## Values of minimum direct gaps calculated for crystals that contain gallium

We calculated the minimum direct gaps of 20 crystals that contain gallium with G0W0@PBE in ABINIT and list the results below. Structural relaxation preceded these calculations and used PBEsol. The column of mean atomic mass is fixed by the composition and does not depend on the calculations.

```
crystal           structure  mean atomic mass (u)  minimum direct gap (eV)
Al2GaN3               P-3m1                 27.62                      5.2
LaGaO3     cubic perovskite                 51.33                      4.5
GaAlN2                 P3m1                 31.18                      4.1
GaAlN2                P-4m2                 31.18                      4.1
ScGaN2                 R-3m                 35.67                      3.9
ScGaO3     cubic perovskite                 32.54                      3.6
ScAlGaN3               P3m1                 30.61                      3.2
Sc2GaN3                P3m1                 33.61                      3.2
GaAlN2               P4/mmm                 31.18                      3.2
GaAlP2                 P3m1                 39.66                      2.4
GaP                wurtzite                 50.35                      2.0
GaB2PN2                P3m1                 25.06                      1.8
YGaP2                  P3m1                 55.14                      1.7
GaBP2                 P-4m2                 35.62                      1.5
Ga3As2P                P3m1                 65.00                      1.3
GaAlAs2                P3m1                 61.64                      1.3
Al2GaSbP2              P3m1                 51.23                      1.1
AlGa2Sb3               P3m1                 88.62                      0.7
AlGaSbAs               P3m1                 73.35                      0.7
GaAlSb2                P3m1                 85.06                      0.6
```

At the top of the minimum direct gap scale stands Al2GaN3 with 5.2 eV, at the bottom GaAlSb2 with 0.6 eV. Ordered by minimum direct gap, the crystals fall roughly into the reverse order of mean atomic mass. One departure from this trend concerns LaGaO3 and GaB2PN2. Although the minimum direct gap of LaGaO3 is larger (4.5 eV versus 1.8 eV), its mean atomic mass is higher (51.33 u versus 25.06 u). The 4 crystals that contain antimony have a mean minimum direct gap of 0.8 eV, the others one of 2.9 eV. The minimum direct gap decreases steadily down the group in GaAlN2 (P3m1) 4.1 eV, GaAlP2 2.4 eV, GaAlAs2 1.3 eV, GaAlSb2 0.6 eV.